# Table of electron affinity, mean nearest-neighbour distance and ionisation energy for films with (110) faces

PBEsol calculations in the unnamed code supplied the electron affinity, mean nearest-neighbour distance and ionisation energy of the 9 films with (110) faces in the following table.

```
crystal           crystal structure                     film  electron affinity (eV)  mean nearest-neighbour distance (Å)  ionisation energy (eV)
NiWO4(110)                     P2/c                    3.5 Å                    6.34                                 1.88                    6.57
GaAlP2(110)                   I-42d                    5.8 Å                    5.18                                 2.34                    5.58
ThCl4(110)                 I4_1/amd                    9.0 Å                    4.42                                 2.67                    8.16
InAs(110)               zinc blende                   12.9 Å                    4.31                                 2.62                    4.87
Be5Sn5Sb4P6(110)                  –  10 Å, Sb at the surface                    4.21                                 2.28                    4.64
HgZnTe2(110)                  I-42d                   11.1 Å                    4.03                                 2.64                    5.00
Ca3CdO4(110)                 P4/mmm                    4.8 Å                    2.23                                 2.30                    4.13
Cs3AlF6(110)                  Fm-3m                   13.0 Å                    1.35                                 2.14                    6.50
LiF(110)                  rock salt                   21.3 Å                    0.95                                 1.97                    7.19
```

Of the crystals in the table, ThCl4(110) has the highest ionisation energy, at 8.16 eV, and Ca3CdO4(110) the lowest, at 4.13 eV. Between electron affinity and ionisation energy the table reveals no consistent trend.